Table: electron affinity, ionisation energy and band gap of films that contain aluminium

We calculated electron affinity, ionisation energy and band gap for 6 films that contain aluminium. The method was HSE06@PBE and the program was GPAW. The results are collected in the table below. The crystal structures were relaxed beforehand with PBE, a different method from the one used for these values.

| crystal | crystal structure | film | electron affinity (eV) | ionisation energy (eV) | band gap (eV) |
|---|---|---|---|---|---|
| Al2GaSb2As(11-20) | P3m1 | 6.4 Å | 4.565 | 5.3 | 0.71 |
| AlSb(110) | zinc blende | 4.4 Å | 3.471 | 5.5 | 2.01 |
| Al2SbP(010) | Cm | 8.3 Å | 3.945 | 5.6 | 1.64 |
| Al4GaAsP4(010) | Cm | 3.9 Å | 3.426 | 6.3 | 2.90 |
| LiAlS2(11-20) | R3m | 9.5 Å | 3.482 | 6.7 | 3.19 |
| KAlF4(100) | I-4m2 | 14.6 Å | 2.403 | 10.8 | 8.36 |

The ionisation energy and the band gap tend to move together. A crystal with a higher ionisation energy usually has a larger band gap as well. Al2SbP(010) and AlSb(110) go against this tendency. Al2SbP(010) has the higher ionisation energy of the two (5.6 eV and 5.5 eV), but its band gap of 1.64 eV is smaller than that of AlSb(110), which is 2.01 eV.